## Oxygen vacancies: calculated density of states near the Fermi level and defect formation energy

Here I collect 12 oxygen vacancies and give their density of states near the Fermi level and defect formation energy, each calculated with r2SCAN using VASP.

| crystal | crystal structure | defect | DOS within 0.4 eV of the Fermi level (states/eV per atom) | defect formation energy (eV) |
|---|---|---|---|---|
| Sr2TiNbO6 | P4/mmm | O vacancy (next to 2 Nb), cell of 29 atoms | 0.27 | 6.7 |
| TiIrO4 | Cmmm | O vacancy (next to 1 Ir and 2 Ti), cell of 23 atoms | 0.41 | 3.8 |
| TaNb2VO8 | Cmm2 | O vacancy (site 4 of 4), cell of 23 atoms | 0.34 | 6.6 |
| Ti3NbO8 | Pmm2 | O vacancy (site 6 of 6), cell of 23 atoms | 0.47 | 5.6 |
| Zr4O | Pm-3m | O vacancy, cell of 39 atoms | 0.83 | 6.5 |
| ZrHfTa2O8 | Pm | O vacancy (next to 1 Hf, 1 Ta and 2 Zr), cell of 23 atoms | 0.32 | 5.8 |
| Ba2IrO4 | I4/mmm | O vacancy (next to 2 Ir), cell of 34 atoms | 0.49 | 3.4 |
| ReW2O9 | Cmmm | O vacancy (site 2 of 4), cell of 23 atoms | 0.30 | 4.4 |
| Ba3HfNb2O9 | P4/mmm | O vacancy (site 4 of 4), cell of 29 atoms | 0.32 | 7.1 |
| Ti2NbWO8 | Pm | O vacancy (site 4 of 8), cell of 23 atoms | 0.32 | 5.8 |
| AuO | C2/c | O vacancy, cell of 31 atoms | 0.18 | 1.7 |
| Ba2FeBiO6 | Fm-3m | O vacancy, cell of 29 atoms | 0.10 | 1.0 |

In this table I see no clear relation between the density of states near the Fermi level and the defect formation energy. The 5 crystals that contain niobium have a mean defect formation energy of 6.4 eV, the others one of 3.8 eV. Of all the crystals here, the O vacancy in Ba3HfNb2O9 has the highest defect formation energy (7.1 eV), while the O vacancy in Ba2FeBiO6 has the lowest (1.0 eV).